Consider the following 11 crystals of three elements. Their density and mean nearest-neighbour distance were calculated using GPAW 26.7.0 at the LDA level, and the results are given in the table. The mean atomic mass is simply worked out from the formula, and so stands apart from the calculated values.

| crystal | structure | density (g/cm³) | mean nearest-neighbour distance (Å) | mean atomic mass (u) |
|---|---|---|---|---|
| SrTiO3 | P4mm | 5.3 | 2.0838 | 37 |
| Sn2PN3 | P2_1 | 6.5 | 1.7579 | 52 |
| Ni2SiGe | Heusler | 7.9 | 2.4627 | 55 |
| LuCo3B2 | P6/mmm | 10.3 | 2.1629 | 62 |
| WMoSi4 | C2/m | 8.3 | 2.5767 | 65 |
| NiIr2Si6 | Immm | 7.9 | 2.3579 | 68 |
| ZrHfC2 | R-3m | 10.0 | 2.2988 | 73 |
| TiNbRu2 | Heusler | 9.8 | 2.6580 | 86 |
| TaMoN | P4/nmm | 13.6 | 2.1455 | 97 |
| Ca3CdHg2 | P-3m1 | 7.1 | 3.1549 | 106 |
| ScPtSb | half-Heusler | 9.8 | 2.7075 | 121 |

The largest mean nearest-neighbour distance in the table belongs to Ca3CdHg2, at 3.1549 Å, and the smallest to Sn2PN3, at 1.7579 Å. Crystals with a larger mean nearest-neighbour distance tend, on the whole, to have a higher mean atomic mass as well.

Compare Ni2SiGe with TaMoN: Ni2SiGe has the larger mean nearest-neighbour distance, 2.4627 Å as against 2.1455 Å, and yet its mean atomic mass (55 u) is lower than that of TaMoN (97 u). Likewise, WMoSi4 has a larger mean nearest-neighbour distance than ZrHfC2 (2.5767 Å and 2.2988 Å respectively), while its mean atomic mass is lower (65 u and 73 u). A near match in mean nearest-neighbour distance between LuCo3B2 and TaMoN (2.1629 Å against 2.1455 Å) does not carry over to the mean atomic mass, which is 62 u for LuCo3B2 and 97 u for TaMoN.